### Bulk modulus and band gap calculated for crystals that contain lead

Calculated values of bulk modulus and band gap are given below for 9 crystals that contain lead. All were obtained with optB88-vdW using VASP.

```
crystal         structure  bulk modulus (GPa)  band gap (eV)
PbTiO3   cubic perovskite                 184           1.64
PbZrO3   cubic perovskite                 163           2.36
Ca3PbO              Pm-3m                  57           0.00
Pb2TeSe              R-3m                  46           0.63
Sr3PbO              Pm-3m                  46           0.00
Pb3SeS2             P-3m1                  55           0.45
MgPb3          Cu3Au type                  40           0.00
SnPbO3   cubic perovskite                 157           1.19
YPb3           Cu3Au type                  52           0.00
```

Where the band gap is larger, the bulk modulus is, as a rule, higher too. Against this trend, the bulk modulus of Pb2TeSe (46 GPa) is lower than that of Ca3PbO (57 GPa), even though the band gap of Pb2TeSe (0.63 eV) is larger than that of Ca3PbO (0.00 eV).